# Computed electron affinity and minimum direct gap of films with (010) faces

For 11 films with (010) faces, the electron affinity and minimum direct gap were calculated with SCAN in VASP 6.6.1. The results are given below. Before the present calculations, each structure was relaxed with PBEsol.

| crystal | crystal structure | film | electron affinity (eV) | minimum direct gap (eV) |
|---|---|---|---|---|
| SiGeSn2O8(010) | Cmm2 | 9.6 Å | 6.4 | 1.151 |
| AlGa2In2As5(010) | Cm | 6.2 Å | 4.7 | 0.799 |
| CdGeSnO4(010) | – | 10 Å, Ge at the surface | 4.5 | 2.504 |
| Zn3Hg2SeS4(010) | Imm2 | 7.9 Å | 4.3 | 1.189 |
| Si3Sn(010) | Fmm2 | 19.2 Å, H-capped | 3.9 | 0.747 |
| Al2Ga3Sb4As(010) | Cm | 4.3 Å | 3.8 | 1.549 |
| TiO2(010) | P2_1/c | 4.9 Å | 3.8 | 3.268 |
| CdPbO2(010) | P2_1/m | 8.0 Å | 3.0 | 2.427 |
| Mg2SeS(010) | Pmmn | 21.3 Å | 2.7 | 2.807 |
| KIO3(010) | P2_1/m | 12.7 Å | 2.7 | 3.746 |
| Na2Zn2S3(010) | P2_1/c | 10.6 Å | 2.3 | 2.892 |

The electron affinity ranges from 2.3 eV for Na2Zn2S3(010) to 6.4 eV for SiGeSn2O8(010). In general, a larger electron affinity goes with a smaller minimum direct gap in this table.

Compare SiGeSn2O8(010) and Si3Sn(010): the electron affinity is 6.4 eV for SiGeSn2O8(010) and 3.9 eV for Si3Sn(010), so SiGeSn2O8(010) has the larger electron affinity. Its minimum direct gap is nevertheless larger, at 1.151 eV against 0.747 eV. Splitting the table, the 3 crystals that contain tin give a mean electron affinity of 4.9 eV and the others a mean of 3.4 eV.